## Computed values of work function and density of states near the Fermi level for films that contain lithium

The work function and density of states near the Fermi level of 7 films that contain lithium were obtained from r2SCAN+SOC calculations run in the unnamed plane-wave code, and the results are tabulated here. The geometries used here came from an earlier relaxation with PBEsol.

```
crystal            crystal structure                     film  work function (eV)  DOS within 0.2 eV of the Fermi level (states/eV per atom)
LiAuAsCl(010)                   Pmmn                   11.9 Å               4.899                                                      0.199
Li4InAg2Bi(11-20)                R3m                   11.6 Å               3.791                                                      0.272
Li4Ag2PbBi(11-20)                R3m                    4.7 Å               3.699                                                      0.242
Li4MgHg2Ge(11-20)                R3m                    9.1 Å               3.602                                                      0.230
CaLi2(10-10)                       –  11 Å, Ca at the surface               2.812                                                      0.703
SrCaLi4(10-10)                     –  11 Å, Sr at the surface               2.550                                                      0.715
BaCaLi4(10-10)                     –  11 Å, Ba at the surface               2.231                                                      0.740
```

In most cases, a larger work function went with a lower density of states near the Fermi level. One counterexample was Li4InAg2Bi(11-20), whose work function of 3.791 eV was larger than that of Li4MgHg2Ge(11-20), at 3.602 eV. Its density of states near the Fermi level, 0.272 states/eV per atom, was nevertheless higher than the 0.230 states/eV per atom found for Li4MgHg2Ge(11-20).